The following values of mean nearest-neighbour distance and formation energy for 11 crystals of two elements are calculated, not measured. The calculations used PBE+D3(BJ) as implemented in VASP.

| crystal | structure | mean nearest-neighbour distance (Å) | formation energy (eV/atom) |
|---|---|---|---|
| NbO2 | P6_3/mmc | 2.0753 | −2.258 |
| ScSe | P-3m1 | 2.6537 | −1.524 |
| BiI3 | P-3 | 3.0887 | −0.767 |
| CoSe | P4/nmm | 2.3024 | −0.255 |
| Ga2Au | antifluorite | 2.6481 | −0.212 |
| CuSe | P4/nmm | 2.4253 | −0.034 |
| As8Te9 | R-3m | 2.8285 | −0.003 |
| AgSn3 | P-3m1 | 3.0754 | 0.030 |
| TaTe2 | Pa-3 | 2.7920 | 0.074 |
| GeC | wurtzite | 1.9768 | 0.342 |
| Zn2N | R-3m | 2.1210 | 0.352 |

Within this set, the formation energy and the mean nearest-neighbour distance vary largely independently of each other. Zn2N has the highest formation energy in the table, at 0.352 eV/atom, while NbO2 has the lowest, at −2.258 eV/atom.